**Computed degree of spin polarisation near the Fermi level, net spin moment per atom and density of states near the Fermi level for crystals of space group Pmmm**

Here are the degree of spin polarisation near the Fermi level, net spin moment per atom and density of states near the Fermi level I calculated for 10 crystals of space group Pmmm, using PBEsol as implemented in VASP 6.6.1.

```
crystal      degree of spin polarisation (%)  net moment per atom (μB)  DOS within 0.2 eV of the Fermi level (states/eV per atom)
Ca3Ce3Sn2                              53.47                      0.44                                                       2.47
MnPd2Pt2Ru3                            20.03                      0.15                                                       1.21
ErHfC4                                 78.45                      0.40                                                       0.87
Fe2Co3Ni2Pt                            53.55                      1.48                                                       0.81
Cr4CN3                                 34.27                      0.80                                                       0.81
Zn4Fe4CO                               53.70                      0.97                                                       0.79
Fe3Ni3Pt2                              41.89                      1.38                                                       0.71
SrCaCr2O5                              87.34                      0.53                                                       0.66
KHf2FeO6                               66.43                      0.37                                                       0.31
Sr2CaFeO4                              29.29                      0.42                                                       0.25
```

Ca3Ce3Sn2 comes out with the highest density of states near the Fermi level in the table (2.47 states/eV per atom), and Sr2CaFeO4 with the lowest density of states near the Fermi level (0.25 states/eV per atom). Between the density of states near the Fermi level and the degree of spin polarisation near the Fermi level I can see no clear relation in this table. If you separate out the 4 crystals that contain oxygen, their mean density of states near the Fermi level is 0.50 states/eV per atom, against 1.15 states/eV per atom for the remaining ones.